## Calculated maximum gap near the Fermi level and maximum atomic spin moment for point defects in crystals that contain oxygen

The table lists maximum gap near the Fermi level and maximum atomic spin moment for 10 point defects in crystals that contain oxygen, all calculated with AM05 in SIESTA. Before these calculations, the structures had been relaxed with PBE.

| crystal | crystal structure | defect | max. gap near the Fermi level (eV) | max. spin moment of an atom (μB) |
|---|---|---|---|---|
| Si2GeO6 | C2 | 25% Al | 4.064 | 0.23 |
| Li4TiO4 | Cmcm | Sb-doped, cell of 36 atoms | 2.127 | 0.25 |
| Na3VH6O7 | R3 | Na vacancy, cell of 33 atoms | 3.921 | 0.26 |
| Na5ReO6 | C2/m | Na vacancy (site 3 of 3), cell of 35 atoms | 2.198 | 0.19 |
| Al2SiO5 | P-1 | Si vacancy (site 2 of 2), cell of 31 atoms | 4.433 | 0.90 |
| MgSeO4 | Cmcm | V-doped, cell of 36 atoms | 2.869 | 0.19 |
| In2O3 | Ia-3 | In vacancy (site 2 of 2), cell of 39 atoms | 0.966 | 0.33 |
| MgZn3O4 | Amm2 | Mn-doped, cell of 32 atoms | 0.587 | 4.48 |
| MgZn4O5 | R-3m | Zn vacancy (site 1 of 2), cell of 39 atoms | 1.366 | 0.21 |
| LaYO3 | P3m1 | 16.7% Ti, −1.2% biaxial strain in the (0001) plane | 2.977 | 0.46 |

Of the crystals listed, 3 contain magnesium. Their mean maximum atomic spin moment was 1.63 μB, that of the others 0.37 μB. In this set, maximum gap near the Fermi level and maximum atomic spin moment appeared unrelated.